Below are the density, mean nearest-neighbour distance and formation energy for 13 crystals of space group C222. All values are my own calculations, done with PBE in CP2K 2026.2.

```
crystal       density (g/cm³)  mean nearest-neighbour distance (Å)  formation energy (eV/atom)
CdAuPb8                10.409                                3.031                       0.016
MgAuPb8                 9.975                                3.027                       0.008
YScTa2Ga4As4            8.260                                2.723                      -0.371
Ta4Al11Pt               7.936                                2.699                      -0.360
Ca2Au3PdSi4             7.851                                2.603                      -0.561
TiV2WGe8                8.111                                2.602                      -0.111
HfTi2VSi4Ge4            6.567                                2.581                      -0.413
TiNb2Si6                5.093                                2.578                      -0.560
Ti2PdSi3                5.358                                2.575                      -0.447
Zr2WMoSi8               6.283                                2.558                      -0.396
TiMo2Si6                5.486                                2.527                      -0.473
Al8CoNiIr2              6.489                                2.519                      -0.499
Sn2Se6C                 3.733                                2.282                       0.297
```

On the whole, the mean nearest-neighbour distance is larger where the density is higher. Al8CoNiIr2 and TiNb2Si6 go against this. Al8CoNiIr2 has the higher density of the two, 6.489 g/cm³ compared with 5.093 g/cm³, but its mean nearest-neighbour distance, 2.519 Å, is smaller than the 2.578 Å of TiNb2Si6. Of all entries, CdAuPb8 comes out with the highest density (10.409 g/cm³). The lowest density is that of Sn2Se6C, at 3.733 g/cm³. I split the table: the 3 crystals that contain gold average 9.412 g/cm³ in density, the remaining ones 6.332 g/cm³.